For 11 crystals of two elements I ran PBEsol+DMFT calculations in w2dynamics 1.1.5 on the bands of Quantum ESPRESSO 7.5. The table shows the resulting maximum lasting d-shell moment and Sommerfeld coefficient. All geometries had been relaxed with PBEsol before I ran these calculations. The calculations assume a paramagnet at 600 K. The mean atomic mass in the table is taken from the formula and is not a calculation result.

```json
[
  {"crystal": "Mo3Ge (Pm-3n)", "max. lasting moment of a d shell (μB)": 0.06, "Sommerfeld coefficient γ (mJ/(K²·mol of atoms))": 1.3, "mean atomic mass (u)": 90.1},
  {"crystal": "NbO2 (P4_2/mnm)", "max. lasting moment of a d shell (μB)": 0.14, "Sommerfeld coefficient γ (mJ/(K²·mol of atoms))": 1.4, "mean atomic mass (u)": 41.6},
  {"crystal": "FeSi2 (P4/mmm)", "max. lasting moment of a d shell (μB)": 0.16, "Sommerfeld coefficient γ (mJ/(K²·mol of atoms))": 0.8, "mean atomic mass (u)": 37.3},
  {"crystal": "TiPt (P2_1/m)", "max. lasting moment of a d shell (μB)": 0.18, "Sommerfeld coefficient γ (mJ/(K²·mol of atoms))": 2.3, "mean atomic mass (u)": 121.5},
  {"crystal": "MnSi2 (P4/mmm)", "max. lasting moment of a d shell (μB)": 0.23, "Sommerfeld coefficient γ (mJ/(K²·mol of atoms))": 1.7, "mean atomic mass (u)": 37.0},
  {"crystal": "Al3Fe2 (I4/mmm)", "max. lasting moment of a d shell (μB)": 0.30, "Sommerfeld coefficient γ (mJ/(K²·mol of atoms))": 3.6, "mean atomic mass (u)": 38.5},
  {"crystal": "V3W (P4/mmm)", "max. lasting moment of a d shell (μB)": 0.39, "Sommerfeld coefficient γ (mJ/(K²·mol of atoms))": 4.2, "mean atomic mass (u)": 84.2},
  {"crystal": "VS2 (rutile)", "max. lasting moment of a d shell (μB)": 0.40, "Sommerfeld coefficient γ (mJ/(K²·mol of atoms))": 2.9, "mean atomic mass (u)": 38.4},
  {"crystal": "NiAg (P4/mmm)", "max. lasting moment of a d shell (μB)": 0.44, "Sommerfeld coefficient γ (mJ/(K²·mol of atoms))": 10.8, "mean atomic mass (u)": 83.3},
  {"crystal": "Co3Ni2 (P-3m1)", "max. lasting moment of a d shell (μB)": 0.75, "Sommerfeld coefficient γ (mJ/(K²·mol of atoms))": 13.1, "mean atomic mass (u)": 58.8},
  {"crystal": "FeSi (P6/mmm)", "max. lasting moment of a d shell (μB)": 0.79, "Sommerfeld coefficient γ (mJ/(K²·mol of atoms))": 14.6, "mean atomic mass (u)": 42.0}
]
```

Crystals with a larger Sommerfeld coefficient mostly have a larger maximum lasting d-shell moment as well, though not in every case. One case that doesn't fit is Mo3Ge compared with FeSi2. The Sommerfeld coefficient of Mo3Ge is 1.3 mJ/(K²·mol of atoms) and that of FeSi2 is 0.8 mJ/(K²·mol of atoms), but the maximum lasting d-shell moment of Mo3Ge (0.06 μB) is smaller than the 0.16 μB of FeSi2. I get the largest maximum lasting d-shell moment for FeSi, 0.79 μB, and the smallest maximum lasting d-shell moment for Mo3Ge, 0.06 μB.